Using LDA within SIESTA, we calculated the volume per atom, elastic constant C11 and density of 6 crystals of space group P4/mmm. The results are collected in the table.

| crystal | volume per atom (Å³) | C11 (GPa) | density (g/cm³) |
|---|---|---|---|
| BaSrH4 | 17.766 | 65.56 | 3.57 |
| CsZn4AsP2 | 20.403 | 117.58 | 5.41 |
| BaSrNb2O6 | 12.973 | 418.08 | 6.49 |
| ZrTiN2 | 10.562 | 521.20 | 6.57 |
| SrAgO2 | 14.143 | 323.59 | 6.68 |
| TaNbC2 | 10.825 | 667.92 | 11.42 |

- A larger volume per atom is, for the most part, accompanied by a lower elastic constant C11.
- A counterexample is given by CsZn4AsP2 and BaSrH4. With a volume per atom of 20.403 Å³, CsZn4AsP2 exceeds BaSrH4 (17.766 Å³) in this respect, but its elastic constant C11, 117.58 GPa, is higher than the 65.56 GPa found for BaSrH4.
- The elastic constant C11 ranges from 65.56 GPa for BaSrH4 to 667.92 GPa for TaNbC2.